## Crystals of space group Pm that contain sulfur: density, lattice parameter b and effective hole mass

The following 10 crystals of space group Pm that contain sulfur were calculated with PBE+D3(BJ) in VASP 6.6.1, and the table reports their density, lattice parameter b and effective hole mass.

```
crystal,density (g/cm³),b (Å),hole mass (mₑ)
WMo3Te2Se3S3,7.35,3.283,3.17
GeSn3Se3S5,5.02,3.677,0.64
W3MoTe2SeS5,8.07,3.256,0.90
W3MoTe3Se4S,9.01,3.345,1.12
In4Se3S,5.29,3.999,0.13
In4TeSe2S,5.32,4.076,0.14
Ga4Se3S,4.80,3.728,0.26
W2Mo2Se5S3,7.69,3.231,0.86
In2SeS,5.09,3.959,0.17
Mo4Se5S3,6.41,3.228,0.87
```

The densities range from 4.80 g/cm³ for Ga4Se3S to 9.01 g/cm³ for W3MoTe3Se4S. In general, the density rises with the effective hole mass, though not in every case. One departure concerns GeSn3Se3S5 and In4TeSe2S. The effective hole mass is 0.64 mₑ for GeSn3Se3S5 and 0.14 mₑ for In4TeSe2S, while the density is 5.02 g/cm³ and 5.32 g/cm³ respectively, so the density of GeSn3Se3S5 is lower despite the larger effective hole mass. Splitting the table by whether the crystals contain tungsten gives mean densities of 8.03 g/cm³ for those 4 and 5.32 g/cm³ for the rest.